### Results for crystals of space group C2/m that contain phosphorus: entropy at 298 K, transverse speed of sound and mean nearest-neighbour distance

Calculations with PBEsol in VASP have given us the entropy at 298 K, transverse speed of sound and mean nearest-neighbour distance of 7 crystals of space group C2/m that contain phosphorus, which are set out in the table below.

| crystal | entropy at 298 K (J/(K·mol of atoms)) | transverse speed of sound (km/s) | mean nearest-neighbour distance (Å) |
|---|---|---|---|
| Ca6As2PI3 | 39 | 2.40 | 2.97 |
| Ba3SrLi4P4 | 32 | 2.93 | 2.79 |
| BaSr3Li4P4 | 30 | 3.25 | 2.75 |
| NbP2 | 21 | 4.48 | 2.45 |
| Ca6AsP2I3 | 37 | 2.49 | 2.95 |
| SrCaCd4P4 | 36 | 2.68 | 2.68 |
| TaP2 | 23 | 3.73 | 2.44 |

The mean nearest-neighbour distance ranges from 2.44 Å for TaP2 up to 2.97 Å for Ca6As2PI3. The table suggests that a larger mean nearest-neighbour distance goes, more often than not, with a lower transverse speed of sound. Against this trend, Ba3SrLi4P4 combines a larger mean nearest-neighbour distance than SrCaCd4P4 (2.79 Å versus 2.68 Å) with a transverse speed of sound that is higher (2.93 km/s versus 2.68 km/s).